This table holds Poisson's ratio, volume per atom and shear modulus of 18 crystals of space group P-1, each computed with rVV10 using the unnamed plane-wave code.

```
crystal	Poisson's ratio	volume per atom (Å³)	shear modulus (GPa)
C4S3Br4	0.320	22.337	6.16
H2SeC6S2I2	0.282	17.775	8.95
C4S3F4	0.343	15.640	4.20
PdPtTe4O10	0.248	15.256	27.67
PdPtSe4O10	0.230	14.840	18.56
Te2H3C4NO	0.282	14.599	7.27
H2C9S2Br2N2	0.308	14.240	8.24
SnAs2H22C16Br6F2	0.336	13.526	3.92
H3Se2C4NO	0.329	13.004	5.81
PH2SeC8F3	0.300	12.687	7.50
PbH22C16Br6N2F2	0.372	12.420	3.62
TeH2C10O2F4	0.351	12.152	5.19
SiH22C16Br6N2F2	0.358	11.812	4.30
PH2C8OF3	0.331	11.779	6.25
HgH4C3NF2	0.359	10.079	8.85
PH13C16O2	0.333	9.427	5.65
H16Se2C11	0.354	9.280	4.37
H13C16NO2	0.360	8.637	5.02
```

C4S3Br4 has the largest volume per atom (22.337 Å³), H13C16NO2 the smallest (8.637 Å³). As a rule, though not without exceptions, a crystal with a higher Poisson's ratio has a smaller volume per atom. C4S3F4 and PH2SeC8F3 run against this: C4S3F4 has the higher Poisson's ratio (0.343 against 0.300), yet its volume per atom is larger, 15.640 Å³ against 12.687 Å³. PH13C16O2 and PbH22C16Br6N2F2 give one more exception. Although the Poisson's ratio of PbH22C16Br6N2F2 is higher (0.372 compared with 0.333), the volume per atom of PbH22C16Br6N2F2 is larger: 12.420 Å³ compared with 9.427 Å³ for PH13C16O2.